The table below lists the effective electron mass and effective hole mass of 13 crystals that contain sulfur, as calculated with LDA in GPAW 26.7.0. The structural parameters on which these values rest were obtained in an earlier relaxation with r2SCAN.

```
crystal                electron mass (mₑ)  hole mass (mₑ)
Zn3HgSe2S2 (Pmm2)                    0.07             0.2
Zn2SeS (P3m1)                        0.12             0.3
ZnBe5Cd3Hg3S12 (P31m)                0.14             0.3
MgCd4S5 (I-4)                        0.14             0.3
Zn2BeSe2S (Imm2)                     0.15             0.3
Ge3Sb2Te3SeS2 (Cm)                   0.16             0.4
GaIn3Cd2S8 (C2)                      0.18             0.5
Mg2BeCd2HgS6 (Pm)                    0.18             0.4
GaInCdS4 (Ama2)                      0.19             0.7
AlAg2BS4 (I-4)                       0.22             0.9
AlInS3 (Cc)                          0.27             1.3
ZrSO (P4/nmm)                        0.42             0.5
Sc2GeS4 (Cccm)                       0.49             1.1
```

The effective electron mass ranges from 0.07 mₑ for Zn3HgSe2S2 to 0.49 mₑ for Sc2GeS4. Taken as a whole, the data suggest that a larger effective hole mass is usually accompanied by a larger effective electron mass.

One departure from this pattern concerns AlAg2BS4 and ZrSO. The effective hole mass of AlAg2BS4 is larger (0.9 mₑ against 0.5 mₑ), while its effective electron mass is smaller (0.22 mₑ against 0.42 mₑ). Of the crystals listed, 4 contain zinc. Their effective electron mass averages 0.12 mₑ, while the remaining crystals average 0.25 mₑ.